The table lists the maximum zone-centre phonon frequency without LO shift and band gap of 10 crystals that contain scandium, calculated with r2SCAN in VASP.

\begin{tabular}{lrr}
\hline
crystal & max. phonon at Γ, no LO shift (cm⁻¹) & band gap (eV) \\
\hline
ScGa3C3 (P-6m2) & 611 & 0.0 \\
MgScSe2I (I-4m2) & 292 & 2.2 \\
ScPd3 (Cu3Au type) & 208 & 0.0 \\
YScBN3 (P3m1) & 727 & 0.5 \\
Sc5AlN6 (P4/mmm) & 807 & 0.4 \\
Sc2GaInSe6 (P-3m1) & 328 & 0.0 \\
Y2ScAlN4 (P4mm) & 817 & 0.6 \\
Y2Sc3N5 (Immm) & 641 & 0.4 \\
YScN2 (I4\_1/amd) & 495 & 0.5 \\
KMgScN2 (P-4m2) & 507 & 1.9 \\
\hline
\end{tabular}

Sorted by band gap, the crystals show no systematic order in maximum zone-centre phonon frequency without LO shift.